**Calculated mean nearest-neighbour distance and shear modulus of crystals that contain cobalt**

The following table contains calculated mean nearest-neighbour distance and shear modulus for 11 crystals that contain cobalt. The calculations were done with rVV10 in the unnamed plane-wave code.

| crystal | structure | mean nearest-neighbour distance (Å) | shear modulus (GPa) |
|---|---|---|---|
| Co2CCl2 | P-3m1 | 2.1939 | 18.79 |
| TiCoCl6 | R3 | 2.3815 | 11.18 |
| CoCl2 | R-3m | 2.4547 | 12.29 |
| Co3IrSi4 | R3 | 2.3532 | 91.71 |
| Ga2CoS4 | P-3m1 | 2.3123 | 22.29 |
| CoCuH4O4 | P-1 | 1.1880 | 25.41 |
| MnCoBr2Cl2 | C2/m | 2.5442 | 10.95 |
| CrCoCuS4 | P222 | 2.1888 | 14.62 |
| CoCl2 | CdI2 type | 2.4550 | 12.66 |
| CrCo2S4 | P-42m | 2.1675 | 15.49 |
| ZnCoSe2 | P-4m2 | 2.4990 | 13.49 |

I obtain the highest shear modulus for Co3IrSi4, with 91.71 GPa, and the lowest for MnCoBr2Cl2, with 10.95 GPa. There is a general tendency for the shear modulus to be lower when the mean nearest-neighbour distance is larger. The tendency does not hold for Co3IrSi4 and CrCo2S4. The mean nearest-neighbour distance of Co3IrSi4 is larger (2.3532 Å, against 2.1675 Å for CrCo2S4). Its shear modulus is higher (91.71 GPa, against 15.49 GPa). The mean nearest-neighbour distance of TiCoCl6 (2.3815 Å) is close to that of Co3IrSi4 (2.3532 Å), whereas the shear modulus is 11.18 GPa for TiCoCl6 and 91.71 GPa for Co3IrSi4.